Calculations with PET-OMat-S in UPET yielded the formation energy and maximum zone-centre phonon frequency without LO shift of 16 crystals that contain tungsten, which are listed below.

```
crystal,structure,formation energy (eV/atom),"max. phonon at Γ, no LO shift (cm⁻¹)"
V4W4Si3Sn,P-43m,0.66,263.4
Cu7W,Fm-3m,0.33,248.6
Cu5IrWMo,Amm2,0.24,230.6
CuPtW6,Pm-3,0.15,245.9
CoW15,Pm-3m,0.07,214.4
AlW,WC type,0.01,370.0
TaNbW2,C2/m,-0.04,233.0
FeWB8,C2/m,-0.09,887.3
AlIrWMo,Pmmm,-0.27,331.5
TaW2Si6,Fmmm,-0.35,405.4
NbWB4,P-6m2,-0.45,882.8
Hf2TaWN2,P4mm,-0.48,491.7
Li12WMoN8,P-4m2,-0.83,891.5
Ta2WN3,P-6m2,-0.86,587.5
Hf2WMoN4,P4mm,-0.96,589.6
TiV2WN4,Pmm2,-1.16,700.1
```

The formation energy ranges from -1.16 eV/atom for TiV2WN4 to 0.66 eV/atom for V4W4Si3Sn. The formation energy tends to be lower where the maximum zone-centre phonon frequency without LO shift is higher, although the trend is not strict. Not all crystals follow this pattern. The maximum zone-centre phonon frequency without LO shift is higher for V4W4Si3Sn (263.4 cm⁻¹) than for CoW15 (214.4 cm⁻¹), whereas the formation energy of V4W4Si3Sn (0.66 eV/atom) is higher than that of CoW15 (0.07 eV/atom). Although FeWB8 and Li12WMoN8 have nearly the same maximum zone-centre phonon frequency without LO shift (887.3 cm⁻¹ and 891.5 cm⁻¹), their formation energy differs markedly (-0.09 eV/atom and -0.83 eV/atom).